**The outward shift of the neighbours and defect formation energy of point defects in crystals that contain aluminium**

Using MACE 0.3.16 at the MACE-MPA-0 level, we have calculated the outward shift of the neighbours and defect formation energy of 9 point defects in crystals that contain aluminium, and the table below sets them side by side.

| crystal | crystal structure | defect | mean outward shift of neighbours (Å) | defect formation energy (eV) |
|---|---|---|---|---|
| GaAlSb2 | P3m1 | Ga-on-Sb antisite (next to 3 Al and 1 Ga), cell of 36 atoms | −0.13 | 1.2 |
| AlInCdO4 | R3m | Al vacancy, cell of 27 atoms | 0.22 | 11.0 |
| Al3GaO6 | R3 | Al vacancy (site 3 of 3), cell of 39 atoms | 0.16 | 11.9 |
| AlCo | CsCl type | Al vacancy, cell of 31 atoms | −0.01 | 3.3 |
| AlInAs2 | R3m | Al-on-As antisite (next to 3 Al and 1 In), cell of 28 atoms | 0.03 | 2.0 |
| Al2AsP | R-3m | P-on-Al antisite, cell of 52 atoms | −0.08 | 1.2 |
| CaLaAlO4 | I4mm | O vacancy (next to 2 Al), cell of 34 atoms | 0.04 | 6.5 |
| Al2O3 | C2/m | O vacancy (site 2 of 3), cell of 29 atoms | −0.07 | 7.1 |
| Ba3AlAs3 | Cmce | As-on-Al antisite, cell of 28 atoms | 0.13 | 1.5 |

The outward shift of the neighbours is largest for the Al vacancy in AlInCdO4, where it reaches 0.22 Å, and smallest for the Ga-on-Sb antisite in GaAlSb2, where it comes to −0.13 Å. We can see a general tendency here: where the outward shift of the neighbours is larger, the defect formation energy is mostly higher as well. The tendency does not hold for the As-on-Al antisite in Ba3AlAs3 and the O vacancy in Al2O3. With a larger outward shift of the neighbours (0.13 Å against −0.07 Å), the As-on-Al antisite in Ba3AlAs3 still has a lower defect formation energy (1.5 eV against 7.1 eV). Here the defects are neutral, and any atoms added or removed are exchanged with the pure elements when computing their energies.